Point defects in crystals that contain sulfur: maximum atomic spin moment and density of states near the Fermi level

For 7 point defects in crystals that contain sulfur, the table gives the maximum atomic spin moment and density of states near the Fermi level obtained from rVV10 calculations in the unnamed code.

```
crystal      crystal structure                              defect  max. spin moment of an atom (μB)  DOS within 0.4 eV of the Fermi level (states/eV per atom)
V3WTe4S4                  P3m1                               25% I                              0.78                                                      0.458
NbVMo2S8                 P-6m2    V interstitial, cell of 37 atoms                              1.55                                                      0.397
VMoTe3S                   P3m1  S-on-Mo antisite, cell of 24 atoms                              0.88                                                      0.582
Co3Cu3Se2S4               P3m1                            16.7% Cl                              0.70                                                      0.762
GaNiS2Br2                 Pmm2        Ni vacancy, cell of 23 atoms                              0.00                                                      0.554
VPtSnS6                     Cm    V interstitial, cell of 28 atoms                              1.74                                                      0.381
VPt3S8                   P-3m1          Ta-doped, cell of 36 atoms                              1.23                                                      0.465
```

The highest density of states near the Fermi level in the table belongs to Co3Cu3Se2S4 with 16.7% Cl (0.762 states/eV per atom), the lowest to the V interstitial in VPtSnS6 (0.381 states/eV per atom). In general, a larger maximum atomic spin moment goes with a lower density of states near the Fermi level in this table. The tendency does not hold for the S-on-Mo antisite in VMoTe3S and V3WTe4S4 with 25% I. Of the two, the S-on-Mo antisite in VMoTe3S has the larger maximum atomic spin moment (0.88 μB against 0.78 μB), while its density of states near the Fermi level is higher: 0.582 states/eV per atom against 0.458 states/eV per atom.